### The density of states near the Fermi level and formation energy of crystals of space group I4/mmm

This table gives calculated density of states near the Fermi level and formation energy for 6 crystals of space group I4/mmm. The method is rev-vdW-DF2, and the program is Quantum ESPRESSO 7.5. Unlike the other columns, the mean atomic mass comes from the chemical formula, not from the calculations.

| crystal | DOS within 0.2 eV of the Fermi level (states/eV per atom) | formation energy (eV/atom) | mean atomic mass (u) |
|---|---|---|---|
| WGe2 | 0.30 | 0.0582 | 109.7 |
| AuCl | 0.33 | 0.0236 | 116.2 |
| Sn2Te2C | 0.39 | 0.5879 | 100.9 |
| PdBi2 | 0.41 | -0.2026 | 174.8 |
| PdPb2 | 0.60 | -0.1571 | 173.6 |
| WAs2 | 0.71 | 0.2354 | 111.2 |

The highest formation energy belongs to Sn2Te2C (0.5879 eV/atom), the lowest formation energy to PdBi2 (-0.2026 eV/atom). The mean atomic mass and the formation energy tend to move in opposite directions: a higher mean atomic mass usually comes with a lower formation energy. The tendency does not hold for WAs2 and WGe2. The mean atomic mass of WAs2 is higher (111.2 u against 109.7 u), but its formation energy is higher (0.2354 eV/atom against 0.0582 eV/atom).